The table lists the band gap and electron affinity of 12 films that contain oxygen, as calculated with optB88-vdW in SIESTA.

```
crystal         crystal structure                     film  band gap (eV)  electron affinity (eV)
SiO2(100)                P4_2/mnm                    8.5 Å           4.38                     4.5
Sr2PdO3(001)                    –  13 Å, Sr at the surface           0.25                     2.5
CdSnO3(100)                  C2/m                    5.8 Å           1.00                     6.1
ZnO(10-10)                      –  11 Å, Zn at the surface           1.11                     5.0
Zn3CdO4(10-10)                  –  11 Å, Cd at the surface           0.51                     4.8
BaSrPdO3(001)                   –  13 Å, Ba at the surface           0.18                     1.9
ZrO2(001)                I4_1/amd                   10.7 Å           3.01                     2.9
Rh2O3(0001)                  R-3c                    9.2 Å           0.44                     4.7
HfO2(010)                P2_12_12                   10.3 Å           2.60                     1.6
MgZn3O4(10-10)                  –  11 Å, Mg at the surface           1.38                     3.9
Cd2SnO4(010)                 Pbam                    5.1 Å           0.82                     5.1
SrCaPdO3(001)                   –  13 Å, Ca at the surface           0.51                     3.1
```

Of all crystals listed, CdSnO3(100) has the largest electron affinity (6.1 eV), while HfO2(010) has the smallest (1.6 eV). There is no clear tendency linking the band gap to the electron affinity here. Among the crystals listed, 3 contain cadmium. Their mean electron affinity is 5.3 eV, compared with 3.3 eV for the rest.